# Computed ionisation energy, electron affinity and band gap for a set of films with (010) faces that contain phosphorus

All entries in the table below, the ionisation energy, electron affinity and band gap of 17 films with (010) faces that contain phosphorus, are results of calculations with r2SCAN performed in the unnamed plane-wave code.

| crystal | crystal structure | film | ionisation energy (eV) | electron affinity (eV) | band gap (eV) |
|---|---|---|---|---|---|
| Al5As2P3(010) | Imm2 | 9.8 Å | 5.9 | 4.5 | 1.368 |
| AlGa2P3(010) | – | 12 Å, P at the surface | 5.8 | 4.3 | 1.512 |
| AlGa2In2P5(010) | Cm | 4.0 Å | 5.8 | 3.6 | 2.235 |
| Al2GaAsP2(010) | Imm2 | 7.8 Å | 5.7 | 4.2 | 1.533 |
| Al6As5P(010) | Cm | 6.0 Å | 5.7 | 5.0 | 0.715 |
| MgGeP2(010) | Pna2_1 | 16.3 Å | 5.6 | 4.0 | 1.631 |
| GaAlP2(010) | Pmc2_1 | 20.0 Å | 5.6 | 3.7 | 1.939 |
| AlGaIn2P4(010) | Cm | 6.1 Å | 5.6 | 4.7 | 0.896 |
| Al2In2PN3(010) | Cm | 7.0 Å | 5.6 | 4.2 | 1.409 |
| AlGaInP3(010) | Imm2 | 9.9 Å | 5.6 | 4.3 | 1.265 |
| AlInP2(010) | Pmc2_1 | 13.8 Å | 5.5 | 3.8 | 1.730 |
| AlGa3PN3(010) | Cm | 5.0 Å | 5.5 | 3.8 | 1.713 |
| AlGa3As2P2(010) | Cm | 9.8 Å | 5.5 | 4.3 | 1.180 |
| ZnSnAsP(010) | Cc | 12.2 Å | 5.2 | 4.4 | 0.766 |
| CdPbAsP(010) | Cc | 12.9 Å | 5.1 | 4.7 | 0.406 |
| HgP4(010) | P2_1/c | 7.8 Å | 5.1 | 4.5 | 0.633 |
| Sr2ZnBiP(010) | P2_1/m | 6.7 Å | 3.9 | 2.9 | 0.976 |

- As a rule, crystals with a larger electron affinity tend to have a smaller band gap, though the tendency is not strict.
- Compare Al2GaAsP2(010) with Sr2ZnBiP(010). Although Al2GaAsP2(010) has the larger electron affinity (4.2 eV versus 2.9 eV), its band gap of 1.533 eV is larger than that of Sr2ZnBiP(010), which is 0.976 eV.
- A useful split is between the 6 crystals that contain arsenic and the others. The mean electron affinity is 4.5 eV for the former and 4.0 eV for the latter.
- Of the crystals in the table, Al6As5P(010) has the largest electron affinity, at 5.0 eV, and Sr2ZnBiP(010) the smallest, at 2.9 eV.